# Table of maximum atomic spin moment and band gap on the k-point mesh for crystals that contain fluorine

The data cover 7 crystals that contain fluorine. Their maximum atomic spin moment and band gap on the k-point mesh were computed in VASP 6.6.1 at the PBE+U level. Gaps under 0.1 eV are given as zero. No calculation was needed for the mean atomic mass. The formula determines it.

| crystal | max. spin moment of an atom (μB) | gap on the k-point mesh (eV) | mean atomic mass (u) |
|---|---|---|---|
| BaVF7 (P2_1/m) | 0.00 | 2.5 | 36 |
| Li2InCoF7 (Ima2) | 2.78 | 2.8 | 29 |
| CoCu2F5 (C2/c) | 2.79 | 0.0 | 35 |
| K4CdFe3F12 (R-3m) | 3.77 | 2.5 | 33 |
| Ca3FeF8 (Cmcm) | 3.79 | 4.0 | 27 |
| CsMnCuF6 (C2/c) | 3.82 | 0.7 | 41 |
| Li2FeAg3F8 (R-3m) | 4.43 | 1.8 | 39 |

The largest band gap on the k-point mesh in the table belongs to Ca3FeF8, at 4.0 eV. The smallest belongs to CoCu2F5, at 0.0 eV. The mean atomic mass and the band gap on the k-point mesh tend to move in opposite directions. Where the mean atomic mass is higher, the band gap on the k-point mesh is mostly smaller. Against the trend, the band gap on the k-point mesh of Li2FeAg3F8 is larger than that of CoCu2F5, at 1.8 eV against 0.0 eV. This holds although the mean atomic mass of Li2FeAg3F8 is higher, at 39 u against 35 u. The mean band gap on the k-point mesh is 2.8 eV for the 3 crystals that contain iron. It is 1.5 eV for the remaining crystals.